Here we compare 6 crystals that contain zinc. For each one the table gives the minimum direct gap, density, maximum zone-centre phonon frequency without LO shift and basal-plane lattice thermal conductivity at 300 K. The values come from r2SCAN calculations in the unnamed plane-wave code.

| crystal | minimum direct gap (eV) | density (g/cm³) | max. phonon at Γ, no LO shift (cm⁻¹) | basal-plane lattice thermal conductivity at 300 K (W/(m K)) |
|---|---|---|---|---|
| Mg2Zn3SeS4 (I-4m2) | 3.0 | 3.509 | 401.4 | 16 |
| Zn2InCuS4 (I-42m) | 1.2 | 4.457 | 336.6 | 13 |
| Zn3CdSe4 (P-4m2) | 1.5 | 5.367 | 230.6 | 9 |
| ZnCd3S4 (P3m1) | 1.7 | 4.611 | 325.4 | 8 |
| Mg2Zn2CdTe5 (I-4m2) | 1.9 | 4.836 | 295.9 | 8 |
| Zn5Cd2Te7 (R3m) | 1.4 | 5.634 | 195.8 | 6 |

At the top of the density scale stands Zn5Cd2Te7, with 5.634 g/cm³. At the bottom stands Mg2Zn3SeS4, with 3.509 g/cm³. In this table every step up in maximum zone-centre phonon frequency without LO shift is a step down in density. The two orders are exact reverses. The 3 crystals that contain sulfur have a mean density of 4.192 g/cm³. The others have a mean of 5.279 g/cm³.